I calculated the band gap and effective electron mass of 6 crystals that contain sulfur with PBE+SOC. The program used was SIESTA. The results are collected in the table. Before these calculations, all structures were relaxed with PBE. The calculations did not produce the mean atomic mass. It was worked out from the formula.

| crystal | structure | band gap (eV) | mean atomic mass (u) | electron mass (mₑ) |
|---|---|---|---|---|
| RbLiSO | P3m1 | 0.800 | 35 | 0.923 |
| CsLiSO | P3m1 | 0.863 | 47 | 0.608 |
| HgSO4 | F-43m | 1.844 | 49 | 0.478 |
| Be2Cd3S5 | R3m | 1.749 | 52 | 0.203 |
| Zn4SeS3 | R3m | 1.571 | 55 | 0.152 |
| Cd4SeS3 | R3m | 0.696 | 78 | 0.102 |

Among these crystals, the effective electron mass is largest for RbLiSO, with 0.923 mₑ. It is smallest for Cd4SeS3, with 0.102 mₑ. The order of the crystals by mean atomic mass is the exact reverse of their order by effective electron mass. This holds for every crystal in the table. A mean effective electron mass of 0.670 mₑ is found for the 3 crystals that contain oxygen. The remaining crystals give a mean of 0.152 mₑ.